## Table of effective electron mass and shear modulus: crystals that contain silicon

Calculations with r2SCAN+D3(BJ) in GPAW 26.7.0 give the effective electron mass and shear modulus of the 6 crystals that contain silicon collected in the table. The mean atomic mass is not a result of the calculations. It follows directly from the chemical formula.

| crystal | mean atomic mass (u) | electron mass (mₑ) | shear modulus (GPa) |
|---|---|---|---|
| SiGeBi2Te6 (P31m) | 128.43 | 0.212 | 13 |
| SiBiTe3 (P-31m) | 123.97 | 0.247 | 13 |
| SiGe3S8 (I-42m) | 41.87 | 0.339 | 20 |
| SiS2 (P4_2/nmc) | 30.74 | 0.391 | 22 |
| SiGeS4 (I4_1/a) | 38.16 | 0.393 | 20 |
| Si3GeS8 (I-42m) | 34.45 | 0.586 | 21 |

By and large, the mean atomic mass falls as the shear modulus rises in this table, so that a higher shear modulus usually means a lower mean atomic mass.